The following table gives calculated values for 19 point defects in crystals that contain cadmium: the defect formation energy, maximum shift of a host atom and maximum gap near the Fermi level, obtained with PBEsol in the unnamed code.

| crystal | crystal structure | defect | defect formation energy (eV) | max. shift of a host atom (Å) | max. gap near the Fermi level (eV) |
|---|---|---|---|---|---|
| Cd3Cu2Sn3O8 | C2 | Sn vacancy (site 1 of 2), cell of 31 atoms | 1.177 | 1.72 | 0.329 |
| CdAg2GeTe4 | I-4 | Cd-on-Ge antisite, cell of 32 atoms | 0.088 | 0.20 | 0.450 |
| Zn3CdAs8 | C222 | As vacancy (next to 2 As, 1 Cd and 1 Zn), cell of 23 atoms | 1.382 | 0.71 | 0.466 |
| CaCdBi4O12 | Pm | O vacancy (site 6 of 8), cell of 35 atoms | 1.045 | 0.49 | 0.466 |
| CdTe | zinc blende | Te-on-Cd antisite, cell of 32 atoms | 2.937 | 0.29 | 0.564 |
| Cd2PCl | R3m | Cl-on-P antisite, cell of 28 atoms | −1.741 | 0.56 | 0.606 |
| Cd2AsP3 | C2 | As vacancy, cell of 23 atoms | 1.913 | 0.65 | 0.670 |
| CdHg4S5 | I-4m2 | S vacancy (site 3 of 3), cell of 29 atoms | 1.954 | 0.87 | 0.722 |
| ZnCd5Se3S3 | P3m1 | Li interstitial, cell of 49 atoms | −0.371 | 0.13 | 0.739 |
| TiCdCu2S4 | I-42m | Cd-on-Cu antisite, cell of 32 atoms | 0.323 | 0.22 | 0.773 |
| Cd2SeS | I-42d | He interstitial, cell of 41 atoms | 0.484 | 0.09 | 0.777 |
| ZnCd3SeS3 | Ima2 | O interstitial, cell of 33 atoms | −0.104 | 0.45 | 0.832 |
| MgZnCd2TeS3 | Pm | S interstitial, cell of 33 atoms | 1.198 | 1.00 | 0.875 |
| Zn3CdSe2S2 | Cm | Se interstitial, +2.4% biaxial strain in the (11-20) plane, cell of 33 atoms | 1.687 | 1.71 | 0.905 |
| BeCd3Se2S2 | Cmm2 | Be interstitial, cell of 33 atoms | 1.730 | 2.80 | 0.993 |
| Zn2CdTe2S | Cm | S vacancy, cell of 35 atoms | 2.939 | 0.89 | 1.057 |
| MgCdTe2 | R3m | Mg-on-Cd antisite, cell of 28 atoms | −0.889 | 0.02 | 1.426 |
| MgZnCd2S4 | Pm | S interstitial, −1.2% biaxial strain in the (001) plane, cell of 33 atoms | 0.884 | 1.14 | 1.608 |
| CdHClO | P6_3mc | H vacancy, cell of 31 atoms | 3.227 | 0.09 | 2.028 |

No crystal in the table has a maximum gap near the Fermi level above that of the H vacancy in CdHClO, which is 2.028 eV, and none has one below that of the Sn vacancy in Cd3Cu2Sn3O8, which is 0.329 eV. The maximum gap near the Fermi level does not rise or fall with the defect formation energy in any consistent manner here. If we take only the 3 crystals that contain magnesium, the mean maximum gap near the Fermi level is 1.303 eV. The crystals outside this group give a mean of 0.774 eV. All defects are taken as neutral. Their energies refer to atoms exchanged with the pure elements.